**Notes on density of states near the Fermi level and change in volume per atom in point defects in crystals that contain nitrogen**

Table of density of states near the Fermi level and change in volume per atom, calculated with r2SCAN in VASP 6.6.1, covering 11 point defects in crystals that contain nitrogen.

```json
[
  {"crystal": "ZrN", "crystal structure": "rock salt", "defect": "3.7% Ru", "DOS within 0.4 eV of the Fermi level (states/eV per atom)": 0.3, "change in volume (%)": -0.616},
  {"crystal": "Sc8CN3", "crystal structure": "R-3m", "defect": "Hf-doped, cell of 24 atoms", "DOS within 0.4 eV of the Fermi level (states/eV per atom)": 0.6, "change in volume (%)": -0.428},
  {"crystal": "HfNb2Mo3N6", "crystal structure": "P-6m2", "defect": "4.17% C", "DOS within 0.4 eV of the Fermi level (states/eV per atom)": 0.4, "change in volume (%)": 0.022},
  {"crystal": "Ta2CN", "crystal structure": "Pmma", "defect": "H-doped, cell of 32 atoms", "DOS within 0.4 eV of the Fermi level (states/eV per atom)": 0.4, "change in volume (%)": 0.198},
  {"crystal": "Zr3HfCN3", "crystal structure": "I4mm", "defect": "16.7% O", "DOS within 0.4 eV of the Fermi level (states/eV per atom)": 0.3, "change in volume (%)": 0.220},
  {"crystal": "Ta5NbN6", "crystal structure": "P-62m", "defect": "5.56% C", "DOS within 0.4 eV of the Fermi level (states/eV per atom)": 0.1, "change in volume (%)": 0.291},
  {"crystal": "TaMoN2", "crystal structure": "Pmm2", "defect": "6.25% O", "DOS within 0.4 eV of the Fermi level (states/eV per atom)": 0.4, "change in volume (%)": 0.512},
  {"crystal": "Ta3W3N4", "crystal structure": "P4mm", "defect": "25% O", "DOS within 0.4 eV of the Fermi level (states/eV per atom)": 0.3, "change in volume (%)": 0.571},
  {"crystal": "Nb2Cr2CN", "crystal structure": "P4mm", "defect": "Zr-doped, cell of 24 atoms", "DOS within 0.4 eV of the Fermi level (states/eV per atom)": 0.5, "change in volume (%)": 1.270},
  {"crystal": "WMoN2", "crystal structure": "P3m1", "defect": "4.17% S", "DOS within 0.4 eV of the Fermi level (states/eV per atom)": 0.4, "change in volume (%)": 1.777},
  {"crystal": "HfTi4N5", "crystal structure": "R-3m", "defect": "20% S", "DOS within 0.4 eV of the Fermi level (states/eV per atom)": 0.5, "change in volume (%)": 10.384}
]
```

HfTi4N5 with 20% S has the largest change in volume per atom, at 10.384 %. ZrN with 3.7% Ru has the smallest, at -0.616 %. Plotted against the density of states near the Fermi level, the change in volume per atom would show no clear pattern for these entries. Mean change in volume per atom: 3.542 % for the 3 crystals that contain hafnium, 0.447 % for the rest.